# Minimum optical phonon frequency and density of crystals of three elements

Below are 15 crystals of three elements, each with its minimum optical phonon frequency and density as calculated with MACE-MPA-0+D3(BJ) in MACE.

<table>
<tr><th>crystal</th><th>structure</th><th>min. optical phonon at Γ (cm⁻¹)</th><th>density (g/cm³)</th></tr>
<tr><td>ScCuBr4</td><td>C2/m</td><td>-33</td><td>4.517</td></tr>
<tr><td>GaInSe2</td><td>P-6m2</td><td>20</td><td>5.258</td></tr>
<tr><td>Sn3Se2S4</td><td>P-1</td><td>69</td><td>5.102</td></tr>
<tr><td>HgZnTe2</td><td>P-4m2</td><td>26</td><td>6.800</td></tr>
<tr><td>BiSb3Se6</td><td>Cm</td><td>47</td><td>6.508</td></tr>
<tr><td>Ga2TeSe</td><td>Cm</td><td>40</td><td>5.337</td></tr>
<tr><td>RbK5I6</td><td>C2/m</td><td>39</td><td>3.293</td></tr>
<tr><td>SnCO4</td><td>I-4</td><td>152</td><td>4.205</td></tr>
<tr><td>Hf5SeS9</td><td>P3m1</td><td>11</td><td>6.397</td></tr>
<tr><td>LaScO3</td><td>P3m1</td><td>123</td><td>5.556</td></tr>
<tr><td>ZnSn3O4</td><td>P4mm</td><td>19</td><td>5.866</td></tr>
<tr><td>Mg3Zn2Se5</td><td>I4/mmm</td><td>40</td><td>5.138</td></tr>
<tr><td>Ge3As2P</td><td>C2/m</td><td>55</td><td>4.966</td></tr>
<tr><td>MoSeS</td><td>P-6m2</td><td>21</td><td>6.044</td></tr>
<tr><td>TiSiO4</td><td>P6_3mc</td><td>-82</td><td>1.872</td></tr>
</table>

In this table the density and the minimum optical phonon frequency show no clear relation. The density ranges from 1.872 g/cm³ for TiSiO4 up to 6.800 g/cm³ for HgZnTe2. In the table, imaginary phonon frequencies are listed as negative numbers. So any row with a negative value describes a structure that is not stable in this form.